### Debye temperature, Young's modulus and mean nearest-neighbour distance of crystals of two elements

This table gives calculated Debye temperature, Young's modulus and mean nearest-neighbour distance for 11 crystals of two elements. The method is PBE, and the calculations were done in CP2K.

```
crystal    structure  elastic Debye temperature (K)  Young's modulus (GPa)  mean nearest-neighbour distance (Å)
CaH2        fluorite                            596                  77.24                               2.3265
OsP2            Pnnm                            555                 386.51                               2.2912
Rh3Ru     Cu3Au type                            514                 423.30                               2.7134
YAl2     cubic Laves                            480                 147.47                               2.9424
SiGe2           C2/m                            404                 123.29                               2.4095
TiMo3          Pm-3n                            357                 171.56                               2.6018
Pd3Ir     Cu3Au type                            333                 226.18                               2.7742
Ge3Sn          P-4m2                            279                  81.96                               2.5706
LiBr       rock salt                            273                  43.67                               2.7629
NbTe4         P4/mcc                            182                  48.24                               2.9194
SrTe2           Pa-3                            137                  24.90                               2.9942
```

As a rule here, the mean nearest-neighbour distance is smaller in crystals whose Debye temperature is higher. Compare YAl2 with Ge3Sn. With 480 K against 279 K, YAl2 has the higher Debye temperature. Its mean nearest-neighbour distance, however, is larger, at 2.9424 Å against 2.5706 Å. The mean nearest-neighbour distance ranges from 2.2912 Å for OsP2 to 2.9942 Å for SrTe2.